The table below lists the density and volume per atom of 14 crystals that contain hafnium, all calculated with SevenNet-0 in SevenNet 0.13.0.

| crystal | structure | density (g/cm³) | volume per atom (Å³) |
|---|---|---|---|
| HfTi3Si4 | Pm | 5.793 | 15.566 |
| Hf3Ge3N8 | R3 | 7.502 | 13.682 |
| Hf2Ni2SiPb | P-4m2 | 10.877 | 18.056 |
| Hf3SnO8 | P-4m2 | 9.407 | 11.506 |
| ZrHfNb2O8 | Cm | 5.878 | 13.737 |
| HfTiAsC | P4/mmm | 8.391 | 15.500 |
| Ba3SrZr2Hf2O12 | I4mm | 6.830 | 14.965 |
| ZrHfN2 | Pmmn | 10.305 | 11.994 |
| ZrHf2GeO8 | P2/m | 7.421 | 12.098 |
| Hf3N2 | R3m | 13.015 | 14.379 |
| HfVCo2Si2 | Pmc2_1 | 8.397 | 13.298 |
| SrHfSnPbO6 | P4/mmm | 8.097 | 14.109 |
| HfSn3O8 | P-4m2 | 7.781 | 11.784 |
| ZrHfO4 | P4/mmm | 8.299 | 11.129 |

For these crystals, the density and the volume per atom seem to vary independently of each other. Density is related to the other two quantities simply: it is the mean atomic mass over the volume per atom. Taking the mass in u and the volume in Å³, a factor of 1.6605 converts the ratio to g/cm³. The density ranges from 5.793 g/cm³ for HfTi3Si4 up to 13.015 g/cm³ for Hf3N2.